**Computed change in volume per atom and distance to the site's neighbours of antimony-doped crystals that contain oxygen**

The table lists the change in volume per atom and distance to the site's neighbours of 14 antimony-doped crystals that contain oxygen, which we calculate with r2SCAN in VASP.

| crystal | crystal structure | defect | change in volume (%) | mean distance to neighbours (Å) |
|---|---|---|---|---|
| RhO2 | P4_2/mnm | Sb-doped, cell of 24 atoms | 1.800 | 1.98 |
| SiGe3O8 | Cmmm | Sb-doped, cell of 48 atoms | 4.261 | 1.99 |
| HfVO4 | Pmn2_1 | Sb-doped, cell of 24 atoms | 2.415 | 2.00 |
| PbO2 | Pbcn | Sb-doped, cell of 24 atoms | -0.704 | 2.02 |
| MgCdSn2O6 | R3 | Sb-doped, cell of 40 atoms | 0.783 | 2.03 |
| SiGeN2O | Cm | Sb-doped, cell of 35 atoms | 2.155 | 2.04 |
| HfSnO4 | Cmmm | Sb-doped, cell of 24 atoms | 0.945 | 2.10 |
| Ba2ZrTiO6 | Fm-3m | Sb-doped, cell of 40 atoms | 0.244 | 2.12 |
| Ba2MgWO6 | Fm-3m | Sb-doped, cell of 40 atoms | 3.896 | 2.19 |
| NiO | rock salt | Sb-doped, cell of 32 atoms | 4.093 | 2.23 |
| MgZnO2 | Pm | Sb-doped, cell of 24 atoms | 4.152 | 2.26 |
| Mg6ZnO7 | C2/m | Sb-doped, cell of 42 atoms | 4.622 | 2.34 |
| Ca3SnO | Pm-3m | Sb-doped, cell of 40 atoms | -0.300 | 3.44 |
| Bi2TeO2 | I4/mmm | Sb-doped, cell of 25 atoms | 0.745 | 3.75 |

Comparing the change in volume per atom with the distance to the site's neighbours, we see no consistent pattern. The distance to the site's neighbours is largest for Sb-doped Bi2TeO2, at 3.75 Å, and smallest for Sb-doped RhO2, at 1.98 Å.